Calculated maximum gap near the Fermi level, change in volume per atom and distance to the site's neighbours of point defects in crystals that contain boron

The table below lists the calculated maximum gap near the Fermi level, change in volume per atom and distance to the site's neighbours of 12 point defects in crystals that contain boron, obtained with PBEsol in VASP 6.6.1.

| crystal | crystal structure | defect | max. gap near the Fermi level (eV) | change in volume (%) | mean distance to neighbours (Å) |
|---|---|---|---|---|---|
| BPO4 | I-4 | 20% Zn | 6.2 | 8.84 | 1.878 |
| LaB2ClO4 | P-1 | F-doped, cell of 32 atoms | 3.4 | −0.32 | 1.481 |
| AlBN2 | R3m | Ge-doped, cell of 28 atoms | 2.9 | 0.29 | 1.836 |
| B3PN2 | Cmc2_1 | 5.56% Si | 1.5 | 2.66 | 1.816 |
| B3AsP2 | Imm2 | Te-doped, cell of 30 atoms | 0.9 | 1.88 | 2.214 |
| B6AsP5 | Cm | 10% Si | 0.8 | 0.64 | 2.014 |
| BP | wurtzite | Si-doped, cell of 36 atoms | 0.6 | 0.33 | 2.013 |
| Al2GaBP4 | Pmm2 | Si-doped, cell of 32 atoms | 0.6 | 2.38 | 2.339 |
| Al2BP3 | P3m1 | 8.33% Se | 0.6 | 0.47 | 2.455 |
| AlInBN3 | Cm | 5.56% Si | 0.5 | 7.92 | 2.496 |
| Al2B3P5 | Cm | Si-doped, cell of 30 atoms | 0.4 | 2.60 | 2.255 |
| Al2BAs3 | P3m1 | Te-doped, cell of 24 atoms | 0.4 | 2.12 | 2.295 |

If the rows are compared pairwise, the one with the larger distance to the site's neighbours usually has the smaller maximum gap near the Fermi level. Al2BP3 with 8.33% Se runs against this trend. Its distance to the site's neighbours is larger than that of Si-doped Al2B3P5 (2.455 Å against 2.255 Å), yet its maximum gap near the Fermi level is larger (0.6 eV against 0.4 eV).